Calculations with VASP at the PBE level have now been completed for 10 crystals of space group P-3m1, and the table gives their densities. Unlike the other columns, the mean atomic mass comes from the formula and not from the calculations.

| crystal | mean atomic mass (u) | density (g/cm³) |
|---|---|---|
| NiPt5 | 172.3 | 19.2 |
| W3Ge2 | 139.4 | 13.5 |
| Gd2ZrN3 | 74.6 | 8.8 |
| Bi3As2 | 155.4 | 8.6 |
| Zr2Pb2O3 | 92.1 | 8.4 |
| LiHf2O2 | 79.2 | 8.1 |
| BeBi2Se6 | 100.1 | 7.1 |
| AlAs5 | 66.9 | 4.6 |
| GaSi2S2 | 38.0 | 3.0 |
| Al2P3 | 29.4 | 3.0 |

Where the density is higher, the mean atomic mass is usually higher too. For Gd2ZrN3 and BeBi2Se6, things go the other way: Gd2ZrN3 leads in density with 8.8 g/cm³ against 7.1 g/cm³, but its mean atomic mass is lower, at 74.6 u compared with 100.1 u. Although its atoms are heavier, BeBi2Se6 is the less dense of the two, because they take up more room: 23.30 Å³ per atom against 14.11 Å³ for Gd2ZrN3. Density is mean atomic mass over volume per atom, so this accounts for the difference.